Here are 18 crystals that contain copper with their density of states near the Fermi level, c-axis phonon-limited resistivity at 300 K, electron–phonon coupling constant and density. Every value comes from a PBEsol calculation run in the unnamed plane-wave code.

| crystal | structure | DOS within 0.2 eV of the Fermi level (states/eV per atom) | c-axis phonon-limited resistivity at 300 K (μΩ cm) | electron–phonon coupling λ | density (g/cm³) |
|---|---|---|---|---|---|
| CuRu3 | P4/mmm | 1.227 | 30.6 | 0.735 | 11.74 |
| Cu6RhIr | P-6m2 | 0.901 | 26.3 | 0.258 | 11.65 |
| Ti2GaCu | P4/mmm | 0.868 | 38.3 | 0.371 | 6.59 |
| Zr3Al3Cu2Rh | P-62m | 0.804 | 41.3 | 0.423 | 6.55 |
| CoCu2Mo | P4mm | 0.737 | 31.4 | 0.376 | 9.72 |
| TiCuW | P4/nmm | 0.510 | 20.4 | 0.256 | 11.42 |
| NiCu3 | P6_3/mmc | 0.483 | 3.1 | 0.106 | 9.37 |
| BaAl3Cu | I4mm | 0.473 | 29.3 | 0.471 | 4.40 |
| AlCuAgIr | P3m1 | 0.399 | 10.9 | 0.333 | 11.45 |
| InCu2 | P4/nmm | 0.373 | 5.2 | 0.354 | 8.79 |
| InNi2Cu | P4/mmm | 0.355 | 4.9 | 0.118 | 9.62 |
| Cu3Pd | I4/mmm | 0.336 | 1.9 | 0.098 | 10.11 |
| SrCuAuGe2 | I-4m2 | 0.314 | 11.3 | 0.491 | 8.40 |
| AlCu5 | P-62m | 0.291 | 3.0 | 0.195 | 8.13 |
| Cu3Ag | I4/mmm | 0.290 | 2.0 | 0.139 | 9.75 |
| Al4CuIr5 | P4/mmm | 0.281 | 14.7 | 0.210 | 14.22 |
| Cu3Ge | P6_3/mmc | 0.279 | 6.7 | 0.292 | 8.94 |
| Al3Cu2Ru | P4/mmm | 0.201 | 9.7 | 0.198 | 6.57 |

CuRu3 has the highest density of states near the Fermi level in the table, at 1.227 states/eV per atom, and Al3Cu2Ru the lowest, at 0.201 states/eV per atom. The c-axis phonon-limited resistivity at 300 K generally follows the density of states near the Fermi level. Crystals with a higher density of states near the Fermi level mostly show a higher c-axis phonon-limited resistivity at 300 K, even if not all of them do. The trend does not hold for NiCu3 and Al4CuIr5. With 0.483 states/eV per atom against 0.281 states/eV per atom, NiCu3 is the one whose density of states near the Fermi level is higher, but its c-axis phonon-limited resistivity at 300 K is lower (3.1 μΩ cm against 14.7 μΩ cm).